Calculated values of density of states near the Fermi level and Fermi velocity for crystals of two elements

Calculations with LDA in GPAW supply the density of states near the Fermi level and Fermi velocity of 12 crystals of two elements, and the table collects the results. It should be kept in mind that the geometries come from a prior relaxation with PBEsol. The mean atomic mass given in the table is not a result of the calculations but follows directly from the chemical formula.

```
crystal	DOS within 0.2 eV of the Fermi level (states/eV per atom)	mean Fermi velocity (×10⁵ m/s)	mean atomic mass (u)
AuPt (CsCl type)	0.7	4.58	196.03
HfTa3 (Cmmm)	1.5	3.79	180.33
AgPt (WC type)	0.4	8.65	151.48
TiTa3 (Cmmm)	1.6	3.48	147.68
WMo3 (P2/m)	0.6	7.09	117.92
Cu2Au (I4/mmm)	0.3	10.40	108.02
AgPd3 (Cmmm)	1.2	3.30	106.78
NiTe2 (CdI2 type)	0.5	6.09	104.63
NiRu (R-3m)	1.3	3.73	79.88
Co2Pd (CdI2 type)	0.9	3.76	74.76
AlCu (R-3m)	0.3	9.79	45.26
MnS (rock salt)	0.7	5.50	43.50
```

- The table suggests that the density of states near the Fermi level runs against the Fermi velocity, so that a higher Fermi velocity generally goes along with a lower density of states near the Fermi level.
- A counterexample is provided by HfTa3, whose Fermi velocity of 3.79 ×10⁵ m/s is higher than the 3.30 ×10⁵ m/s of AgPd3, while its density of states near the Fermi level (1.5 states/eV per atom) is nevertheless higher than the 1.2 states/eV per atom of AgPd3.
- HfTa3 and Co2Pd have nearly the same Fermi velocity, 3.79 ×10⁵ m/s and 3.76 ×10⁵ m/s, yet their density of states near the Fermi level differs clearly, at 1.5 states/eV per atom and 0.9 states/eV per atom respectively.
- The Fermi velocity ranges from 3.30 ×10⁵ m/s for AgPd3 up to 10.40 ×10⁵ m/s for Cu2Au, so these two crystals mark the lowest and the highest Fermi velocity in the table.